What follows is a table of 7 crystals of two elements with their transverse speed of sound, bulk modulus, elastic constant C44 and density of states near the Fermi level. None of the values is measured. All were calculated at the PBEsol level using the unnamed plane-wave code.

```
crystal     structure  transverse speed of sound (km/s)  bulk modulus (GPa)  C44 (GPa)  DOS within 0.2 eV of the Fermi level (states/eV per atom)
Ga2Au    antifluorite                              1.37                86.7      26.04                                                       0.31
HfH2           I4/mmm                              1.73               155.0      43.56                                                       0.17
ZrPt8          I4/mmm                              2.21               267.6     121.68                                                       0.91
AlPd             R-3m                              2.76               157.8      59.08                                                       0.27
YH2          fluorite                              3.45                87.3      70.71                                                       0.23
VMo7           P4/mmm                              3.50               271.0     101.44                                                       0.58
Cr2N            P-31m                              4.74               315.8     183.19                                                       1.00
```

No crystal in the table exceeds Cr2N in density of states near the Fermi level, which reaches 1.00 states/eV per atom there, and none falls below HfH2, at 0.17 states/eV per atom. If we compare the elastic constant C44 with the density of states near the Fermi level, we find that the two rise together for the most part. One exception is YH2 compared with Ga2Au. Although the elastic constant C44 of YH2 is higher, at 70.71 GPa against 26.04 GPa, its density of states near the Fermi level of 0.23 states/eV per atom is lower than the 0.31 states/eV per atom of Ga2Au.